Screening of crystals of space group R-3m: formation energy, minimum optical phonon frequency, volume per atom and maximum zone-centre phonon frequency without LO shift

This table reports calculated formation energy, minimum optical phonon frequency, volume per atom and maximum zone-centre phonon frequency without LO shift for 15 crystals of space group R-3m. All values come from MACE-MPA-0 calculations performed in MACE.

```
crystal     formation energy (eV/atom)  min. optical phonon at Γ (cm⁻¹)  volume per atom (Å³)  max. phonon at Γ, no LO shift (cm⁻¹)
MgCuO2                          -1.619                              151                   9.7                                481.64
AlInFe2Co4                      -0.126                              120                  12.5                                344.96
Fe2Ni3                          -0.007                               75                  11.3                                269.07
Ta6Cr7                          -0.072                               62                  14.8                                282.47
Ta5Nb3C8                        -0.607                               61                  11.3                                678.74
Ni3Cu3Sn2                       -0.062                               57                  13.6                                201.37
In2Ni3Cu3                       -0.008                               53                  13.7                                205.29
Cu3Au3Sn2                        0.024                               28                  17.3                                139.90
HgPbS2                          -0.239                               27                  23.9                                221.22
ZnPbS2                          -0.457                              -50                  21.3                                257.62
CdHg4Te4Se                      -0.094                              -58                  28.5                                 94.19
Mg6CuO7                         -2.497                              -71                   9.7                                639.44
ZnGeN2                           0.201                              -94                  10.1                                524.25
Ta3Fe3S8                        -0.606                             -150                  17.9                                344.86
BePbS2                          -0.349                             -252                  18.8                                280.09
```

Crystals with a larger volume per atom tend to have a lower maximum zone-centre phonon frequency without LO shift, although the trend is not without exceptions. An exception is BePbS2. Its volume per atom (18.8 Å³) is larger than that of Ni3Cu3Sn2 (13.6 Å³), yet its maximum zone-centre phonon frequency without LO shift, 280.09 cm⁻¹, is higher than the 201.37 cm⁻¹ of Ni3Cu3Sn2. Crystals that contain lead, 3 in number, show a mean volume per atom of 21.3 Å³, while the others show 14.2 Å³. In the table of phonon frequencies, negative values denote imaginary frequencies, which indicate that the structure is not stable in this form.